### Point defects in crystals that contain selenium: maximum gap near the Fermi level and distance to the site's neighbours

Here you find calculated maximum gap near the Fermi level and distance to the site's neighbours for 11 point defects in crystals that contain selenium. The method is PBE, and the program is GPAW 26.7.0.

| crystal | crystal structure | defect | max. gap near the Fermi level (eV) | mean distance to neighbours (Å) |
|---|---|---|---|---|
| GaInTeSe | – | 25% Cd, sheet | 0.4 | 2.782 |
| CdSe | wurtzite | 12.5% I | 0.5 | 3.064 |
| ZnCdSe2 | P3m1 | 6.25% As | 0.6 | 2.462 |
| GaTlSeS | – | 25% Cd, sheet | 0.6 | 2.637 |
| ScGe2SbSe5 | – | Cd-doped, sheet, cell of 36 atoms | 0.9 | 2.892 |
| Ga2HgSe4 | I-4 | 10% Ti | 1.0 | 2.469 |
| ScSnSe2I | I-4m2 | Li-doped, cell of 25 atoms | 1.1 | 2.993 |
| MoSeS | – | 12.5% P, sheet | 1.2 | 2.400 |
| W2MoSeS5 | – | Br-doped, sheet, cell of 27 atoms | 1.2 | 2.699 |
| Sn3SeS5 | – | 5% I, sheet | 1.3 | 3.116 |
| Li2Se | antifluorite | 6.25% Zn, +0.5% biaxial strain in the (110) plane | 2.1 | 2.653 |

Plot maximum gap near the Fermi level against distance to the site's neighbours for these crystals. The points show no clear pattern. Li2Se with 6.25% Zn has the largest maximum gap near the Fermi level in the table, with 2.1 eV. GaInTeSe with 25% Cd has the smallest maximum gap near the Fermi level, with 0.4 eV.

For GaTlSeS with 25% Cd and Li2Se with 6.25% Zn, the distance to the site's neighbours is close: 2.637 Å versus 2.653 Å. The maximum gap near the Fermi level is not close: 0.6 eV versus 2.1 eV. Take the 3 crystals that contain gallium. On average, their maximum gap near the Fermi level is 0.7 eV. The other crystals average 1.1 eV.